## Computed values for crystals of space group P2/m that contain ruthenium: density and volume per atom

For 8 crystals of space group P2/m that contain ruthenium, we collect here the density and volume per atom as calculated with PET-OMAD-S using UPET. The mean atomic mass is included for reference. It follows from the formula and is not an outcome of the calculations. These calculations cannot show whether all of the crystals here can be made, and a few of them exist only on paper so far.

| crystal | mean atomic mass (u) | density (g/cm³) | volume per atom (Å³) |
|---|---|---|---|
| HfTiRu2O8 | 46.37 | 7.038 | 10.94 |
| CoIr2RuSi8 | 64.09 | 7.382 | 14.42 |
| ZrHfTiRuN4 | 59.33 | 9.431 | 10.45 |
| CuAgRu2 | 93.39 | 11.287 | 13.74 |
| RhRu | 101.99 | 12.662 | 13.38 |
| TiTa5Ru6 | 129.92 | 14.153 | 15.24 |
| NiPtRu2 | 113.98 | 14.415 | 13.13 |
| RuW3 | 163.15 | 17.822 | 15.20 |

- The density and the mean atomic mass tend to rise together, with a higher density generally accompanied by a higher mean atomic mass.
- Not every crystal follows this pattern. Compare ZrHfTiRuN4 and CoIr2RuSi8, whose density values are 9.431 g/cm³ and 7.382 g/cm³, respectively. Although the density of ZrHfTiRuN4 is higher, its mean atomic mass (59.33 u) is lower than that of CoIr2RuSi8 (64.09 u).
- A volume per atom of 14.42 Å³ for CoIr2RuSi8, against 10.45 Å³ for ZrHfTiRuN4, is why CoIr2RuSi8 ends up less dense even though its atoms are heavier. Density is mean atomic mass divided by volume per atom, and here the volume difference outweighs the mass difference.